We consider 12 crystals of four elements. Their band gaps were calculated at the PBE0@PBE level with GPAW 26.7.0 and are listed in the table. All structures used here were relaxed beforehand with r2SCAN+D3(BJ). The mean atomic mass is given for reference and follows from the formula, not from the calculations. It should be kept in mind that these calculations do not establish whether every crystal listed can be made. Some exist only on paper.

| crystal | band gap (eV) | mean atomic mass (u) |
|---|---|---|
| ZrSn2SeS5 (P3m1) | 2.30 | 63.10 |
| ZnCdBr2Cl2 (Cm) | 5.06 | 68.08 |
| ZrSn2Se3S3 (Cm) | 1.81 | 73.53 |
| Ga4TeSe2S (Cm) | 2.17 | 74.56 |
| WMoSeS3 (Cm) | 2.12 | 75.82 |
| GeSnSe3S (P3m1) | 1.25 | 76.72 |
| Mo4Te3SeS4 (Pm) | 1.87 | 81.15 |
| W3MoTeS7 (Cm) | 2.05 | 83.29 |
| Ga2InTeSe2 (Cm) | 1.73 | 89.97 |
| GaIn3Te2S2 (P3m1) | 1.67 | 91.69 |
| W2TeSeS2 (P3m1) | 1.79 | 106.40 |
| Bi2Sb4Te8Se (Cm) | 1.00 | 133.65 |

- The band gap ranges from 1.00 eV for Bi2Sb4Te8Se to 5.06 eV for ZnCdBr2Cl2.
- The mean atomic mass and the band gap broadly move in opposite directions: a higher mean atomic mass usually goes with a smaller band gap.
- Compared with GeSnSe3S, W2TeSeS2 has a higher mean atomic mass (106.40 u versus 76.72 u) but a band gap that is larger (1.79 eV versus 1.25 eV), contrary to the general tendency.
- The same kind of deviation appears for WMoSeS3 relative to ZrSn2Se3S3, since WMoSeS3 combines a higher mean atomic mass (75.82 u, compared with 73.53 u) with a larger band gap (2.12 eV, compared with 1.81 eV).